The bulk modulus, shear modulus and formation energy in this table came from LDA calculations run in VASP, one for each of the 6 crystals that contain lanthanum.

| crystal | bulk modulus (GPa) | shear modulus (GPa) | formation energy (eV/atom) |
|---|---|---|---|
| LaSc3B (Pm-3m) | 68 | 27 | -0.01 |
| LaSn3 (Cu3Au type) | 69 | 35 | -0.65 |
| BaLaFe2O6 (Fm-3m) | 201 | 111 | -2.56 |
| LaCuO2 (R-3m) | 119 | 27 | -2.56 |
| NaLaTi2O6 (Pmm2) | 206 | 103 | -3.46 |
| La2ScAlO6 (P4/mmm) | 201 | 112 | -3.75 |

LaSc3B stood out with the highest formation energy of the set, -0.01 eV/atom, and La2ScAlO6 with the lowest formation energy, -3.75 eV/atom. When we lined up bulk modulus against formation energy, the crystals with a higher bulk modulus mostly had a lower formation energy, though not in every case. NaLaTi2O6 and La2ScAlO6 were among the cases that broke the trend. With 206 GPa, NaLaTi2O6 had a bulk modulus that was higher than the 201 GPa of La2ScAlO6, and still its formation energy of -3.46 eV/atom was higher than the -3.75 eV/atom of La2ScAlO6. Calculations like these did not tell us whether all of these crystals can be made, and some of them exist only on paper.